We calculated the band gaps for 7 crystals that contain indium, using HSE06 in the unnamed plane-wave code, and collected the results in the table that follows. Before any of this, the structures had been relaxed with a different method, PBE+D3(BJ). Keep in mind that the mean atomic mass is fixed by the formula and isn't calculated.

| crystal | mean atomic mass (u) | band gap (eV) |
|---|---|---|
| In4Te3S3 (P2/m) | 93.8 | 0.000 |
| VInSe2S2 (P3m1) | 64.6 | 0.000 |
| InAuS2 (P3m1) | 94.0 | 0.000 |
| In3TeSeS (Cm) | 97.2 | 0.973 |
| InSe (R3m) | 96.9 | 1.007 |
| In8Se7S (Cm) | 94.0 | 1.065 |
| Ga3InSe4 (P3m1) | 80.0 | 1.440 |

Sorting by band gap leaves the mean atomic masses scattered, so for this set there is no clear link between them.